Volume per atom and formation energy of crystals that contain oxygen

The table below contains 9 crystals that contain oxygen. For each of them it gives the volume per atom and formation energy, which were calculated with LDA using GPAW 26.7.0.

| crystal | structure | volume per atom (Å³) | formation energy (eV/atom) |
|---|---|---|---|
| HfSiN2O | Cc | 14.8 | -2.0760 |
| LaYV2O8 | I-4m2 | 13.6 | -3.3407 |
| Sr2TiMnO6 | Fm-3m | 10.9 | -3.0876 |
| Li4GeS2O2 | Cmcm | 13.5 | -1.5890 |
| Si3SnO8 | R3m | 19.3 | -2.5669 |
| Hg4TeO7 | F-43m | 16.6 | -0.5918 |
| BeMoO4 | F-43m | 19.0 | -2.5012 |
| Ba2ZrSnO6 | P4/mmm | 13.9 | -3.1556 |
| CdSnO3 | R-3 | 12.5 | -1.7429 |

There is no clear connection between the formation energy and the volume per atom among these crystals. The largest volume per atom in the table belongs to Si3SnO8, at 19.3 Å³. The smallest belongs to Sr2TiMnO6, at 10.9 Å³.